## Volume per atom and density computed for a set of crystals of space group Cmcm that contain oxygen

The values of volume per atom and density shown here for 18 crystals of space group Cmcm that contain oxygen were obtained from calculations with SevenNet-l3i5, run in SevenNet 0.13.0. The mean atomic mass in the table comes from the formula of each crystal rather than from the calculations.

| crystal | mean atomic mass (u) | volume per atom (Å³) | density (g/cm³) |
|---|---|---|---|
| SrCdTeO | 86 | 24.6 | 5.795 |
| BaZnSO | 63 | 20.1 | 5.170 |
| MgHf2O5 | 58 | 13.5 | 7.107 |
| ZnSn2O5 | 48 | 13.7 | 5.814 |
| WMoO6 | 47 | 14.6 | 5.341 |
| CaSn2O5 | 45 | 14.8 | 5.009 |
| MgSn2O5 | 43 | 13.5 | 5.241 |
| CdSeO4 | 43 | 15.3 | 4.622 |
| ZnGe2O5 | 36 | 11.2 | 5.389 |
| Fe4O5 | 34 | 10.4 | 5.357 |
| MgFe2O4 | 29 | 10.1 | 4.686 |
| MgMn2O4 | 28 | 10.1 | 4.645 |
| MgCr2O4 | 27 | 9.9 | 4.609 |
| CaTi2O5 | 27 | 15.3 | 2.923 |
| ZnSi2O5 | 25 | 9.9 | 4.231 |
| MnSO4 | 25 | 12.7 | 3.295 |
| Al2SiO5 | 20 | 9.5 | 3.547 |
| NaLiO2 | 15 | 11.7 | 2.189 |

As a rule, though not without exceptions, the mean atomic mass is higher for crystals whose volume per atom is larger. A departure from this pattern is seen for CaTi2O5 and MgHf2O5. Their volumes per atom are 15.3 Å³ and 13.5 Å³, so CaTi2O5 has the larger volume per atom, but the mean atomic masses are 27 u and 58 u, so the mean atomic mass of CaTi2O5 is lower.